### Table of transverse speed of sound, volume per atom, elastic constant C33 and longitudinal speed of sound: crystals that contain carbon

The table lists the transverse speed of sound, volume per atom, elastic constant C33 and longitudinal speed of sound of 6 crystals that contain carbon, calculated with PET-OMat-S+D3(BJ) in UPET.

```
crystal          transverse speed of sound (km/s)  volume per atom (Å³)  C33 (GPa)  longitudinal speed of sound (km/s)
CO2 (P4_12_12)                               6.78                  7.67        236                              10.137
Sc4C3 (R-3m)                                 3.45                 15.68        179                               7.283
NbInC2 (P6_3mc)                              2.52                 15.36        212                               5.595
NbGaC2 (P6_3mc)                              2.94                 13.51        247                               6.212
Si5CN8 (I-4)                                 7.09                  8.91        439                              12.026
Na2PdC2 (P-3m1)                              2.50                 17.55        344                               4.755
```

Of all entries, Na2PdC2 has the largest volume per atom, at 17.55 Å³, while CO2 has the smallest, at 7.67 Å³. Crystals with a larger volume per atom mostly have a lower longitudinal speed of sound. Sc4C3 goes against this: its volume per atom is larger than that of NbInC2 (15.68 Å³ against 15.36 Å³), yet its longitudinal speed of sound is higher (7.283 km/s against 5.595 km/s).